We computed the volume per atom, elastic constant C11 and elastic constant C33 of 10 crystals that contain copper at the MACE-MPA-0 level in MACE 0.3.16, and the table gathers the values.

```
crystal             volume per atom (Å³)  C11 (GPa)  C33 (GPa)
CoNi2Cu2 (R3m)                      11.3        300     322.41
CoCu (WC type)                      11.4        278     273.06
FeCo3Cu3Mo (P-4m2)                  11.9        236     231.20
Ni2CuSn (P3m1)                      13.4        235     262.97
GaInCo2Cu2 (P-6m2)                  13.5        216     247.80
Ti2CuRu (P4/mmm)                    14.4        226     160.22
Cu5Pt (R-3m)                        15.6         86      95.08
InCuAu (P3m1)                       18.1        131      52.61
GaCuS2 (P6_3/mmc)                   19.6         90     257.70
Tl2CuAgS4 (I-4)                     24.6         59      55.62
```

- Broadly, where the elastic constant C33 is higher, the volume per atom is smaller.
- Compare GaCuS2 and Ti2CuRu. GaCuS2 has the higher elastic constant C33, 257.70 GPa against 160.22 GPa, yet the volume per atom of GaCuS2, at 19.6 Å³, is larger than the 14.4 Å³ of Ti2CuRu.
- At the top end of the elastic constant C33 values sits CoNi2Cu2 with 322.41 GPa. At the bottom end is InCuAu with 52.61 GPa.